Density of states near the Fermi level, degree of spin polarisation near the Fermi level and net spin moment per atom of crystals of space group Immm

The density of states near the Fermi level, degree of spin polarisation near the Fermi level and net spin moment per atom of 7 crystals of space group Immm were calculated with FLEUR at the LDA (VWN) level and are collected in the table. Before the calculations, the structures were relaxed using PBEsol. The mean atomic mass follows from the formula alone and needs no calculation.

```
crystal  DOS within 0.2 eV of the Fermi level (states/eV per atom)  mean atomic mass (u)  degree of spin polarisation (%)  net moment per atom (μB)
CrGa4                                                         0.35                 66.18                            35.11                     0.362
Fe2MoB4                                                       0.57                 35.84                            57.74                     0.185
EuZnSn                                                        0.97                112.02                            67.60                     2.341
Co4Ni                                                         1.12                 58.89                            70.42                     1.384
Co2Ni5                                                        1.29                 58.76                            74.02                     0.890
EuZnSi                                                        1.31                 81.81                            84.76                     2.316
EuZnGe                                                        1.28                 96.66                            85.65                     2.319
```

Of these crystals, EuZnSn has the largest net spin moment per atom, at 2.341 μB, whilst Fe2MoB4 has the smallest net spin moment per atom, at 0.185 μB. The mean atomic mass generally follows the net spin moment per atom: where one is larger, the other is usually higher. One exception is Co4Ni, whose net spin moment per atom of 1.384 μB is larger than the 0.362 μB of CrGa4, whilst its mean atomic mass, 58.89 u, is lower than 66.18 u. The net spin moment per atom increases step by step along EuZnSi 2.316 μB, EuZnGe 2.319 μB, EuZnSn 2.341 μB, in which only one element changes down its group. Averaged over the 3 crystals that contain zinc, the net spin moment per atom is 2.325 μB. For the others it is 0.705 μB.